The static permittivity, volume per atom and transverse speed of sound of 6 crystals of space group F-43m that contain hydrogen are collected here. Each value is the result of a calculation with PBEsol in VASP 6.6.1.

| crystal | static relative permittivity | volume per atom (Å³) | transverse speed of sound (km/s) |
|---|---|---|---|
| MgZnFeH6 | 36.6 | 6.759 | 3.5 |
| SrMgFeH6 | 19.9 | 9.123 | 2.5 |
| CaMgFeH6 | 15.3 | 8.139 | 4.2 |
| SrCaOsH6 | 11.3 | 11.108 | 2.6 |
| CsKNaAlH6 | 9.3 | 14.143 | 2.8 |
| CsKB6H6 | 6.3 | 13.611 | 1.6 |

The volume per atom mostly runs against the static permittivity. A higher static permittivity usually comes with a smaller volume per atom. SrMgFeH6 and CaMgFeH6 go against this. Although SrMgFeH6 has the higher static permittivity of the two (19.9 and 15.3), its volume per atom of 9.123 Å³ is larger than the 8.139 Å³ of CaMgFeH6. The mean volume per atom is 8.007 Å³ for the 3 crystals that contain magnesium and 12.954 Å³ for all others. The volume per atom ranges from 6.759 Å³ for MgZnFeH6 to 14.143 Å³ for CsKNaAlH6.